We report the band gap and ionisation energy of 11 films with (001) faces that contain oxygen, calculated at the HSE06@PBE level with GPAW 26.7.0. Before the calculations, the structures were relaxed using PBE.

```
crystal,crystal structure,film,band gap (eV),ionisation energy (eV)
LiInO2(001),I4_1/amd,9.5 Å,2.423,6.448
CaO(001),rock salt,4.8 Å,4.010,5.181
Na2SO4(001),Fddd,6.2 Å,6.326,8.373
HfSiO4(001),I4_1/a,10.5 Å,6.547,8.757
ZnSn2O5(001),Cmcm,10.4 Å,2.213,8.014
TeO2(001),P2_12_12_1,17.6 Å,4.192,7.820
KNa2AuO2(001),Pnnm,4.0 Å,2.635,3.364
ZrO2(001),I4_1/amd,13.5 Å,5.039,7.140
SiO2(001),P4_32_12,7.1 Å,5.426,9.497
LuTaO4(001),P2/c,10.5 Å,5.351,7.840
Li2SO4(001),P2_1/c,8.0 Å,7.410,8.342
```

Crystals with a higher ionisation energy tend to have a larger band gap as well. ZnSn2O5(001) and CaO(001) go against this trend: ZnSn2O5(001) has the higher ionisation energy of the two (8.014 eV against 5.181 eV), yet its band gap is smaller (2.213 eV against 4.010 eV). The band gap ranges from 2.213 eV for ZnSn2O5(001) to 7.410 eV for Li2SO4(001).